**Table of calculated effective hole mass and minimum direct gap for crystals that contain aluminium**

We calculated the effective hole mass and minimum direct gap of 7 crystals that contain aluminium using PBEsol+D3(BJ) as implemented in GPAW 26.7.0, and the results are collected in the following table. Structural relaxation preceded these calculations and was done with PBE+D3(BJ). Unlike the other columns, the mean atomic mass was obtained from the formula rather than from the calculations.

\begin{tabular}{lrrrr}
\hline
crystal & structure & mean atomic mass (u) & hole mass (mₑ) & minimum direct gap (eV) \\
\hline
Al2GaBN4 & P-6m2 & 23.8 & 0.5 & 1.994 \\
AlS & P6\_3mc & 29.5 & 0.6 & 2.325 \\
AlBAsN & P-6m2 & 31.7 & 0.2 & 0.629 \\
Al3Se2S & Cm & 45.2 & 0.5 & 1.313 \\
Al4Se3S & P3m1 & 47.1 & 0.4 & 2.119 \\
Al4Se3S & Pm & 47.1 & 0.4 & 1.129 \\
Al4TeSe2S & P3m1 & 53.2 & 0.3 & 1.243 \\
\hline
\end{tabular}

The largest effective hole mass in the table is found for AlS, at 0.6 mₑ, and the smallest for AlBAsN, at 0.2 mₑ. Across the table, the effective hole mass generally follows the minimum direct gap: where the minimum direct gap is larger, the effective hole mass is usually larger too. For Al4Se3S (P3m1) and Al3Se2S the tendency does not hold. With 2.119 eV, the minimum direct gap of Al4Se3S (P3m1) is larger than the 1.313 eV of Al3Se2S, yet its effective hole mass, 0.4 mₑ, is smaller than 0.5 mₑ.